Each row below is one of 11 crystals that contain gallium, with its Grüneisen parameter and estimated Vickers hardness as calculated by VASP using PBEsol.

| crystal | Grüneisen parameter at 300 K | estimated Vickers hardness (GPa) |
|---|---|---|
| AlGa2P3 (P3m1) | 0.59 | 8 |
| AlGa3P4 (P3m1) | 0.60 | 8 |
| GaAlP2 (P3m1) | 0.54 | 7 |
| Ga3InP4 (P-43m) | 0.70 | 7 |
| Al2GaAsP2 (I-4m2) | 0.56 | 7 |
| Al2GaInP4 (P-42m) | 0.50 | 6 |
| Al2GaAs3 (I-4m2) | 0.60 | 6 |
| Ga2InAs3 (I-4m2) | 0.72 | 5 |
| Ga4Sb3As (P-43m) | 0.71 | 5 |
| Al3GaSb4 (Pm) | 0.55 | 4 |
| AlGaInSb3 (Imm2) | 0.50 | 4 |

We see no clear connection between estimated Vickers hardness and Grüneisen parameter across these crystals. Grouping the rows helps here: the crystals that contain aluminium, 8 in all, have a mean Grüneisen parameter of 0.56, and the others have a mean of 0.71.

Calculations of this kind do not show whether all of these crystals can actually be made, and some of them exist only on paper.